### Films with (100) faces that contain oxygen: mean nearest-neighbour distance, surface energy and work function

This table holds 12 films with (100) faces that contain oxygen. For each one it gives the mean nearest-neighbour distance, surface energy and work function, as calculated with PBE in the unnamed code.

```
crystal,crystal structure,film,mean nearest-neighbour distance (Å),surface energy (J/m²),work function (eV)
HfWO4(100),P-1,15.0 Å,2.029,1.644,3.537
WO2(100),rutile,7.5 Å,1.948,1.543,6.031
Na3WMo2O6(100),C2/m,15.2 Å,2.112,1.218,3.111
Sr2HfRuO6(100),I4/m,11.4 Å,2.087,1.133,4.219
TiRuO4(100),P-42_1m,9.3 Å,1.872,1.056,6.338
BaSrCuO3(100),Pmmn,7.4 Å,2.110,0.942,2.240
Nd2CuO4(100),I4/mmm,3.9 Å,2.095,0.891,4.118
Ba2PdO3(100),Immm,7.7 Å,2.190,0.822,1.984
SrCu2O3(100),Pmmn,6.0 Å,2.020,0.788,4.033
VMnO4(100),Pmn2_1,7.2 Å,1.767,0.731,5.706
TiNbO4(100),I-4m2,3.9 Å,1.882,0.480,3.965
VTeO(100),Cmmm,6.4 Å,2.067,0.088,5.072
```

As a rule, the mean nearest-neighbour distance is smaller where the work function is larger. The rule does not always hold. Compare VTeO(100) and TiNbO4(100): work function 5.072 eV and 3.965 eV, mean nearest-neighbour distance 2.067 Å and 1.882 Å. Here the crystal with the larger work function has the larger mean nearest-neighbour distance, against the trend. Of all crystals here, TiRuO4(100) has the largest work function. Its value is 6.338 eV. The smallest work function belongs to Ba2PdO3(100), with 1.984 eV.